# Point defects in crystals that contain phosphorus: maximum atomic spin moment and maximum gap near the Fermi level

For 13 point defects in crystals that contain phosphorus, we calculated the maximum atomic spin moment and maximum gap near the Fermi level with LAK in VASP, and the results are collected in the table below. The crystal structures used here had previously been relaxed with r2SCAN.

```json
[
  {"crystal": "Zn2PHO5", "crystal structure": "P-1", "defect": "12.5% Sb", "max. spin moment of an atom (μB)": 0.35, "max. gap near the Fermi level (eV)": 1.861},
  {"crystal": "InP", "crystal structure": "zinc blende", "defect": "Hf-doped, cell of 32 atoms", "max. spin moment of an atom (μB)": 0.40, "max. gap near the Fermi level (eV)": 1.834},
  {"crystal": "Al6GaP7", "crystal structure": "Cm", "defect": "P vacancy (site 6 of 7), cell of 41 atoms", "max. spin moment of an atom (μB)": 0.26, "max. gap near the Fermi level (eV)": 1.406},
  {"crystal": "B6P", "crystal structure": "R-3m", "defect": "S-doped, cell of 28 atoms", "max. spin moment of an atom (μB)": 0.37, "max. gap near the Fermi level (eV)": 1.078},
  {"crystal": "ZnGeP2", "crystal structure": "I-42d", "defect": "P vacancy, cell of 31 atoms", "max. spin moment of an atom (μB)": 0.15, "max. gap near the Fermi level (eV)": 0.810},
  {"crystal": "Al4PN3", "crystal structure": "Pm", "defect": "Si-doped, cell of 32 atoms", "max. spin moment of an atom (μB)": 0.22, "max. gap near the Fermi level (eV)": 0.738},
  {"crystal": "NaSnP", "crystal structure": "P6_3mc", "defect": "P interstitial, cell of 25 atoms", "max. spin moment of an atom (μB)": 0.19, "max. gap near the Fermi level (eV)": 0.695},
  {"crystal": "B6P5N", "crystal structure": "Cm", "defect": "P vacancy (site 3 of 3), cell of 35 atoms", "max. spin moment of an atom (μB)": 0.26, "max. gap near the Fermi level (eV)": 0.676},
  {"crystal": "AlGa2AsP2", "crystal structure": "P3m1", "defect": "As vacancy, cell of 23 atoms", "max. spin moment of an atom (μB)": 0.16, "max. gap near the Fermi level (eV)": 0.669},
  {"crystal": "Na4HgP2", "crystal structure": "R-3m", "defect": "Ge-doped, cell of 28 atoms", "max. spin moment of an atom (μB)": 0.27, "max. gap near the Fermi level (eV)": 0.666},
  {"crystal": "NaCdP", "crystal structure": "P6_3mc", "defect": "P interstitial, cell of 25 atoms", "max. spin moment of an atom (μB)": 0.17, "max. gap near the Fermi level (eV)": 0.630},
  {"crystal": "Al3GaAs2P2", "crystal structure": "Pm", "defect": "As vacancy (next to 4 Al), cell of 31 atoms", "max. spin moment of an atom (μB)": 0.07, "max. gap near the Fermi level (eV)": 0.577},
  {"crystal": "Al4SbAs2P", "crystal structure": "Pm", "defect": "P vacancy, cell of 31 atoms", "max. spin moment of an atom (μB)": 0.10, "max. gap near the Fermi level (eV)": 0.275}
]
```

With few exceptions, the maximum gap near the Fermi level is larger where the maximum atomic spin moment is larger. One departure from this trend involves Ge-doped Na4HgP2 and the P vacancy in ZnGeP2: although the maximum atomic spin moment of Ge-doped Na4HgP2 is larger (0.27 μB versus 0.15 μB), its maximum gap near the Fermi level, 0.666 eV, is smaller than that of the P vacancy in ZnGeP2, 0.810 eV. Of all entries, Hf-doped InP has the largest maximum atomic spin moment (0.40 μB) and the As vacancy in Al3GaAs2P2 the smallest (0.07 μB).